### Crystals that contain oxygen, computed mean nearest-neighbour distance and density

14 crystals that contain oxygen are listed below with their mean nearest-neighbour distance and density. All values were calculated with PET-OMat-S in UPET.

\begin{tabular}{lrrr}
\hline
crystal & structure & mean nearest-neighbour distance (Å) & density (g/cm³) \\
\hline
ZnO & P6\_3/mmc & 2.00 & 5.68 \\
Ni3TeO6 & R3 & 1.99 & 6.18 \\
Na2SeO4 & Fddd & 1.87 & 3.07 \\
Ba2MnNiO6 & P4/mmm & 2.14 & 6.10 \\
Zr3SnO8 & R-3 & 2.11 & 6.09 \\
Li2Ta3NbAg2O12 & R3 & 2.00 & 7.37 \\
V2O5 & Pbam & 1.72 & 2.87 \\
HfTiO4 & P6\_3 & 1.84 & 2.92 \\
MgTaNbO6 & P4\_2nm & 2.01 & 6.15 \\
HfVO4 & P4/mmm & 2.13 & 8.04 \\
ZrHfPb2O6 & P4mm & 2.15 & 8.80 \\
SrBiO3 & C2/m & 2.25 & 7.06 \\
Hf2TiSiO8 & P2 & 1.89 & 6.41 \\
SiGeO4 & Cmmm & 1.82 & 5.14 \\
\hline
\end{tabular}

Where the density is higher, the mean nearest-neighbour distance is usually larger too. Compare Li2Ta3NbAg2O12 and Ba2MnNiO6: density 7.37 g/cm³ against 6.10 g/cm³, mean nearest-neighbour distance 2.00 Å against 2.14 Å. Despite the higher density, Li2Ta3NbAg2O12 has the smaller mean nearest-neighbour distance. The largest mean nearest-neighbour distance belongs to SrBiO3, at 2.25 Å. The smallest mean nearest-neighbour distance belongs to V2O5, at 1.72 Å.

Calculations of this kind say nothing about synthesis. Some of the crystals listed exist only on paper.